**Crystals of space group C2: mean nearest-neighbour distance and density**

For 8 crystals of space group C2, the table lists mean nearest-neighbour distance and density as calculated at the PBEsol level in CP2K. Note on the table: the mean atomic mass is taken from the formula and is not a calculated quantity.

```
crystal	mean nearest-neighbour distance (Å)	density (g/cm³)	mean atomic mass (u)
Ta3NbP4	2.517	10.126	94.96
Ga2In3As5	2.528	5.392	85.85
Ga2In3Sb5	2.729	5.493	109.27
Ti2Si3Ge	2.556	4.864	42.10
Al2GaIn3Sb6	2.733	5.097	99.89
KLiNb2O6	2.037	3.900	32.78
Zr2Hf3SnO2	2.223	10.246	108.58
Ga2In3P5	2.426	4.520	63.88
```

The density is highest for Zr2Hf3SnO2 and lowest for KLiNb2O6. Crystals with a higher density mostly have a higher mean atomic mass as well.

The tendency does not hold for Ta3NbP4 and Ga2In3Sb5. Although Ta3NbP4 has the higher density, 10.126 g/cm³ compared with 5.493 g/cm³, its mean atomic mass of 94.96 u is lower than the 109.27 u of Ga2In3Sb5. Density depends only on the mean atomic mass and the volume per atom. Ga2In3Sb5 has the heavier atoms, but each takes up 33.0 Å³ against 15.6 Å³ in Ta3NbP4, and that is enough to make Ga2In3Sb5 the less dense crystal. Among the 4 entries that contain indium, the density averages 5.126 g/cm³. The remaining crystals average 7.284 g/cm³.